## Calculated volume per atom and density for crystals of space group P6/mmm that contain boron

Values of volume per atom and density for 17 crystals of space group P6/mmm that contain boron are given below. They were computed with VASP 6.6.1 using PBEsol. Mean atomic masses are obtained from the formulas and are independent of the calculations.

```
crystal	volume per atom (Å³)	density (g/cm³)	mean atomic mass (u)
MgB2	9.5	2.681	15.3
AlB2	8.5	3.177	16.2
Mg2InB6	10.0	4.230	25.4
MoB2	8.6	7.534	39.2
YCo3B2	10.5	7.563	47.9
YNi4B	12.0	7.731	55.7
ZrCo3B2	10.0	8.000	48.3
LaNi3B2	11.5	8.109	56.1
TiTaB4	8.7	8.654	45.3
GdCo3B2	10.6	9.298	59.3
LaRu3B2	13.3	9.653	77.3
LaRh3B2	13.4	9.723	78.2
LuRu3B2	12.7	10.914	83.3
La2Pt3Ru3B4	13.8	12.164	100.8
NaPt3B	14.6	14.099	123.8
LaPt3B	16.4	14.882	147.0
AgPt3B	14.3	16.321	140.8
```

Crystals with a higher density tend to have a higher mean atomic mass. TiTaB4 and YNi4B do not follow this tendency. The density of TiTaB4 is higher (8.654 g/cm³ vs. 7.731 g/cm³), yet its mean atomic mass is lower than that of YNi4B (45.3 u vs. 55.7 u). Volume per atom: 12.0 Å³ for YNi4B, 8.7 Å³ for TiTaB4. This difference outweighs the heavier atoms of YNi4B, which is therefore the less dense crystal. Density ranges from 2.681 g/cm³ for MgB2 to 16.321 g/cm³ for AgPt3B. Crystals that contain platinum (4 entries) have a mean density of 14.367 g/cm³, the others one of 7.482 g/cm³.